This entry lists 10 oxygen vacancies together with their defect formation energy, maximum shift of a host atom and gap between filled and empty levels, which I obtained from r2SCAN calculations in the unnamed code.

| crystal | crystal structure | defect | defect formation energy (eV) | max. shift of a host atom (Å) | gap between filled and empty levels (eV) |
|---|---|---|---|---|---|
| La2O3 | P-3m1 | O vacancy (6-fold site), cell of 29 atoms | 6.59 | 0.07 | 0.7 |
| La5YO9 | Cm | O vacancy (site 4 of 9), cell of 44 atoms | 6.81 | 0.14 | 0.7 |
| ScTaO4 | P2/c | O vacancy (next to 2 Sc and 1 Ta), cell of 23 atoms | 7.12 | 0.06 | 1.2 |
| KLaHf2O6 | I-42m | O vacancy (4-fold site), cell of 39 atoms | 6.88 | 0.24 | 1.4 |
| MgZnSiO4 | Imma | O vacancy (next to 1 Mg, 1 Si and 2 Zn), cell of 27 atoms | 5.63 | 0.27 | 1.8 |
| ScAlO3 | R3c | O vacancy, cell of 39 atoms | 7.07 | 0.05 | 2.2 |
| Ti2SnPb3O9 | Cm | O vacancy (site 2 of 6), cell of 44 atoms | 3.60 | 0.47 | 2.4 |
| MgZnO2 | Pmc2_1 | O vacancy (site 2 of 2), cell of 31 atoms | 5.14 | 0.30 | 2.7 |
| GeBi2O5 | Cmc2_1 | O vacancy (1-fold site), cell of 31 atoms | 3.13 | 0.22 | 2.8 |
| HfGeO4 | I4_1/a | O vacancy, cell of 23 atoms | 4.43 | 0.31 | 3.3 |

Of all entries, the O vacancy in ScTaO4 comes out with the highest defect formation energy (7.12 eV), while the O vacancy in GeBi2O5 has the lowest (3.13 eV). There is a tendency for the maximum shift of a host atom to be smaller in crystals whose defect formation energy is higher, but it does not hold for every pair.

Compare the O vacancy in MgZnO2 with the O vacancy in GeBi2O5: the first has the higher defect formation energy (5.14 eV against 3.13 eV) and still the larger maximum shift of a host atom (0.30 Å against 0.22 Å). Averaged over the 3 crystals that contain lanthanum, the defect formation energy is 6.76 eV. For the rest it is 5.16 eV.